## Calculated band gap and electron affinity of films with (001) faces

Each row of the table is one of 14 films with (001) faces. The columns give the band gap and electron affinity from PBEsol calculations. VASP 6.6.1 was used for all of them. The crystal structures were relaxed beforehand with PBE.

| crystal | crystal structure | film | band gap (eV) | electron affinity (eV) |
|---|---|---|---|---|
| Ge(001) | P4_32_12 | 7.2 Å, H-capped | 1.397 | 3.755 |
| MgF2(001) | Pa-3 | 10.0 Å | 5.332 | 2.909 |
| GeTe(001) | Pnma | 6.4 Å | 0.655 | 4.217 |
| Y2HfO5(001) | Cmcm | 10.9 Å | 3.144 | 1.286 |
| Na3AsS4(001) | P-42_1c | 10.8 Å | 1.786 | 4.180 |
| PtSnSe(001) | P2_13 | 12.7 Å | 0.401 | 4.743 |
| HfSnO4(001) | P2_1/c | 10.8 Å | 2.175 | 4.539 |
| GeO2(001) | P4_2/mnm | 7.3 Å | 0.405 | 6.675 |
| PdTe2(001) | Pa-3 | 6.8 Å | 0.172 | 4.767 |
| AlPO4(001) | P2_1 | 9.0 Å | 3.679 | 4.182 |
| TiO2(001) | I4_1/amd | 7.3 Å | 1.520 | 4.792 |
| HfO2(001) | P2_1/c | 5.3 Å | 4.219 | 2.901 |
| MgGeO3(001) | C2/c | 10.3 Å | 2.019 | 4.654 |
| GaBiO3(001) | C2/m | 20.7 Å | 1.775 | 3.317 |

GeO2(001) has the largest electron affinity here, 6.675 eV. Y2HfO5(001) has the smallest, 1.286 eV. The electron affinity and the band gap tend to move in opposite directions. A larger electron affinity mostly comes with a smaller band gap.

An exception appears with HfSnO4(001) and Ge(001). Of the two, HfSnO4(001) has the larger electron affinity: 4.539 eV versus 3.755 eV. Its band gap, however, is larger: 2.175 eV versus 1.397 eV. Likewise, compare AlPO4(001) with GaBiO3(001). The electron affinity of AlPO4(001) is 4.182 eV, and that of GaBiO3(001) is 3.317 eV. The larger electron affinity belongs to AlPO4(001). The band gap of AlPO4(001) is nevertheless larger, with 3.679 eV against 1.775 eV.